The table below gives the outward shift of the neighbours, maximum shift of a host atom and defect formation energy of 7 point defects in crystals that contain caesium. All values were obtained from SevenNet-l3i5+D3(BJ) calculations carried out in SevenNet.

| crystal | crystal structure | defect | mean outward shift of neighbours (Å) | max. shift of a host atom (Å) | defect formation energy (eV) |
|---|---|---|---|---|---|
| Cs2HfF6 | P-3m1 | F vacancy, cell of 26 atoms | 0.21 | 0.40 | 5.63 |
| Cs2Ge2Br3Cl3 | Cm | Br-on-Cl antisite (1-fold site), cell of 30 atoms | 0.13 | 0.13 | 0.27 |
| CsBr | rock salt | Br vacancy, cell of 31 atoms | 0.04 | 0.04 | 2.31 |
| Cs2LiGaF6 | P-3m1 | Cs vacancy, cell of 29 atoms | 0.04 | 0.12 | 5.15 |
| Cs2PtI6 | Fm-3m | Cs vacancy, cell of 35 atoms | -0.03 | 0.03 | 3.71 |
| Cs2TeCl6 | Fm-3m | Cl vacancy, cell of 35 atoms | -0.09 | 0.24 | 1.55 |
| CsPH2O4 | P2_1/m | O vacancy (site 1 of 3), cell of 31 atoms | -1.02 | 1.03 | 3.38 |

Of the crystals considered, the F vacancy in Cs2HfF6 has the highest defect formation energy, at 5.63 eV, whereas the Br-on-Cl antisite in Cs2Ge2Br3Cl3, at 0.27 eV, has the lowest. We find no evident correlation between the defect formation energy and the outward shift of the neighbours across these crystals.

The energies given are for neutral defects, with the pure elements serving as the source and sink of atoms.